Below are 18 point defects in crystals that contain oxygen. Their change in volume per atom and distance to the site's neighbours come from calculations with MACE-MPA-0, run in MACE.

| crystal | crystal structure | defect | change in volume (%) | mean distance to neighbours (Å) |
|---|---|---|---|---|
| CrIn2TeO8 | Cmmm | N-doped, cell of 24 atoms | 1.1 | 1.80 |
| Al2O3 | C2/m | 12.5% Ge | 1.3 | 1.81 |
| Ta3SbO10 | Pm | W-doped, cell of 28 atoms | 2.9 | 1.89 |
| ZrTaPb2O6 | P4/mmm | 8.33% N | 0.6 | 1.92 |
| Ni3TeO6 | R3 | V-doped, cell of 40 atoms | -2.1 | 1.92 |
| WO3 | P4/nmm | Ti-doped, cell of 32 atoms | -0.1 | 1.93 |
| Sr2TaGaO6 | I4/m | N-doped, cell of 40 atoms | 0.5 | 1.95 |
| MgZnO2 | Pm | N-doped, cell of 32 atoms | 0.4 | 1.99 |
| CoPdO2 | R-3m | Cu-doped, cell of 28 atoms | 0.8 | 2.02 |
| SiO2 | C2 | 5% Sb | 1.8 | 2.03 |
| ZrTiPb2O6 | Pmm2 | Hf-doped, cell of 40 atoms | -2.2 | 2.06 |
| InGaZnO4 | R3m | Ir-doped, cell of 49 atoms | -0.9 | 2.08 |
| CdO | zinc blende | 12.5% Y | 0.9 | 2.17 |
| GeSnO4 | P-42_1m | Bi-doped, cell of 24 atoms | 3.4 | 2.18 |
| Mg3Zn2O5 | R-3m | Sb-doped, cell of 40 atoms | 4.6 | 2.28 |
| Zn2CdCuO4 | P3m1 | 6.25% F | 1.2 | 2.30 |
| LiAl4Cu3O8 | C2 | Pb-doped, cell of 32 atoms | 4.8 | 2.41 |
| Sr4Sb2O | I4/mmm | 12.5% Bi | -1.4 | 2.44 |

The distance to the site's neighbours is largest for Sr4Sb2O with 12.5% Bi (2.44 Å) and smallest for N-doped CrIn2TeO8 (1.80 Å). The distance to the site's neighbours and the change in volume per atom show no clear relation in this table. Compare Sb-doped Mg3Zn2O5 with Zn2CdCuO4 with 6.25% F. With a distance to the site's neighbours of 2.28 Å and 2.30 Å, the two are close. With a change in volume per atom of 4.6 % and 1.2 %, they are not. Averaged over the 3 crystals that contain tantalum, the distance to the site's neighbours is 1.92 Å. Averaged over all other crystals, it is 2.09 Å.